## A table of crystals that contain lithium: effective electron mass, effective hole mass and band gap

Using LDA in FLEUR, we calculated the effective electron mass, effective hole mass and band gap of 8 crystals that contain lithium, and the results are collected in the table below. Each structure had first been relaxed with PBE, a separate method from that used for the calculations themselves. The mean atomic mass in the table is not a calculated result, but follows directly from each formula.

```
crystal     structure  electron mass (mₑ)  hole mass (mₑ)  mean atomic mass (u)  band gap (eV)
Li4SeS           R-3m               0.386           0.625                    23            2.8
LiYSO            P3m1               0.805           0.810                    36            2.0
LiTa2AgO6        Cmmm               0.412           0.872                    57            1.6
LiBiO2           R-3m               0.371           1.127                    62            1.1
LiAsO2           R-3m               0.414           0.995                    28            1.0
LiSbO2           R-3m               0.384           1.104                    40            0.5
RbLiCu2Te2      P-3m1               0.095           0.192                    79            0.5
Li3LaSbP         P3m1               0.362           0.306                    52            0.3
```

- The band gap and the effective electron mass move together for most of these crystals, a larger band gap generally coming with a larger effective electron mass.
- The trend is not without exceptions. The band gap of Li4SeS is larger than that of LiAsO2, 2.8 eV compared with 1.0 eV, but the effective electron mass of Li4SeS is smaller: 0.386 mₑ against 0.414 mₑ.
- Of all the crystals here, Li4SeS has the largest band gap, at 2.8 eV, and Li3LaSbP the smallest band gap, at 0.3 eV.

LDA generally underestimates band gaps compared with measured values.